## Volume per atom and density of crystals that contain titanium

The values in the following table are the volume per atom and density of 11 crystals that contain titanium. I obtained them from PBE calculations carried out in GPAW 26.7.0.

```
crystal,volume per atom (Å³),density (g/cm³)
HfTi2CN2 (P3m1),10.61,8.2
TiWC2 (P-6m2),10.62,10.0
TiTa3C4 (Pmmm),10.99,12.1
Hf3TiN4 (Pm-3m),11.33,11.7
Ti2NCl (P-6m2),12.53,4.8
BaTi2PbO6 (Imm2),13.31,6.7
Sr2ZrTiO6 (Amm2),13.37,5.1
TiVSi4 (P2_1/m),13.80,4.2
ZrHfTi2Si8 (Cm),15.53,5.3
ZrTiSi2Ge2 (F222),16.37,5.8
Y2MgTiS6 (P-6m2),23.48,3.1
```

Where one crystal has a higher density than another, its volume per atom is usually smaller. ZrTiSi2Ge2 has a higher density than Ti2NCl (5.8 g/cm³ against 4.8 g/cm³), yet its volume per atom is larger: 16.37 Å³ against 12.53 Å³. The greater density of ZrTiSi2Ge2 comes from its heavier atoms. Their mean mass is 56.8 u, compared with 36.3 u for Ti2NCl, and this outweighs the larger volume per atom. TiTa3C4 and HfTi2CN2 depart from the tendency as well. Although TiTa3C4 has the higher density of the two (12.1 g/cm³ versus 8.2 g/cm³), its volume per atom (10.99 Å³) is larger than that of HfTi2CN2 (10.61 Å³). I attribute the higher density of TiTa3C4 entirely to atomic mass. Its atoms average 79.8 u, while those of HfTi2CN2 average 52.4 u, so TiTa3C4 is denser even with more volume per atom.